The band gap and effective hole mass of crystals of two elements

The following table presents calculated values of the band gap and effective hole mass for 19 crystals of two elements. The calculations were performed in GPAW 26.7.0 with r2SCAN.

| crystal | band gap (eV) | hole mass (mₑ) |
|---|---|---|
| In3Ru (P4_2/mnm) | 0.390 | 0.345 |
| Bi2Se3 (Pnma) | 1.258 | 0.557 |
| CaTe (rock salt) | 1.980 | 0.355 |
| CdS (P3m1) | 1.516 | 0.368 |
| SiO2 (P4_12_12) | 6.394 | 1.942 |
| As2O3 (Fdd2) | 4.003 | 1.258 |
| AuBr (I4_1/amd) | 2.284 | 0.576 |
| Al2O3 (R-3c) | 7.205 | 1.067 |
| PbTe (rock salt) | 1.037 | 0.116 |
| PbCl2 (P4_2/mnm) | 3.424 | 1.265 |
| FeS2 (Pnnm) | 1.299 | 0.822 |
| CeO2 (fluorite) | 2.181 | 1.394 |
| CdF2 (fluorite) | 3.767 | 2.754 |
| CuBr (rock salt) | 0.601 | 0.699 |
| KI (rock salt) | 4.612 | 1.096 |
| GeO2 (Pbca) | 2.742 | 3.521 |
| BeSe (zinc blende) | 3.129 | 0.369 |
| NaBr (CsCl type) | 3.790 | 0.995 |
| SrH2 (fluorite) | 1.268 | 0.382 |

Of the crystals in the table, GeO2 has the largest effective hole mass (3.521 mₑ) and PbTe the smallest (0.116 mₑ). On the whole, the effective hole mass is larger where the band gap is larger. Compared with GeO2, Al2O3 has the larger band gap (7.205 eV against 2.742 eV) and nevertheless the smaller effective hole mass (1.067 mₑ against 3.521 mₑ), contrary to the tendency.